Vanadium-doped crystals: density of states near the Fermi level, maximum atomic spin moment and substitution energy

Here are 11 vanadium-doped crystals with their density of states near the Fermi level, maximum atomic spin moment and substitution energy. Every value comes from a PBEsol calculation in the unnamed code.

```
crystal    crystal structure                                                             defect  DOS within 0.4 eV of the Fermi level (states/eV per atom)  max. spin moment of an atom (μB)  substitution energy (eV)
TaNb3Se8                P2/m                                          V-doped, cell of 24 atoms                                                      0.646                              1.15                      0.25
MnCrAs                P4/nmm                                          V-doped, cell of 24 atoms                                                      0.929                              2.70                     -0.47
MnNi3             Cu3Au type                                          V-doped, cell of 32 atoms                                                      1.050                              3.16                     -0.82
TiPt3               P6_3/mmc                                          V-doped, cell of 32 atoms                                                      0.638                              1.28                      1.93
TaNb2Co3              P4/mmm                                          V-doped, cell of 24 atoms                                                      1.191                              1.33                      0.03
TiAlCu2              Heusler                                          V-doped, cell of 32 atoms                                                      0.521                              0.97                      1.24
ZrHfTi2N4              I-4m2                                          V-doped, cell of 32 atoms                                                      0.412                              0.85                      1.69
ScTe               NiAs type  V-doped, +1% biaxial strain in the (0001) plane, cell of 36 atoms                                                      0.754                              2.36                      2.32
CrIr3             Cu3Au type                                          V-doped, cell of 32 atoms                                                      0.759                              1.67                     -0.97
Ba2TiRuO6              Fm-3m                                          V-doped, cell of 40 atoms                                                      0.311                              1.05                      1.97
FeAu7                 I4/mmm                                          V-doped, cell of 32 atoms                                                      0.737                              3.12                     -0.32
```

Crystals with a higher substitution energy tend to have a lower density of states near the Fermi level, though not in every case. Take V-doped ScTe and V-doped TiAlCu2: the substitution energy is higher for V-doped ScTe (2.32 eV against 1.24 eV), but the density of states near the Fermi level is higher (0.754 states/eV per atom against 0.521 states/eV per atom). The highest substitution energy belongs to V-doped ScTe, at 2.32 eV, and the lowest substitution energy to V-doped CrIr3, at -0.97 eV.

These are neutral defects. The energies assume that atoms are exchanged with the pure elements.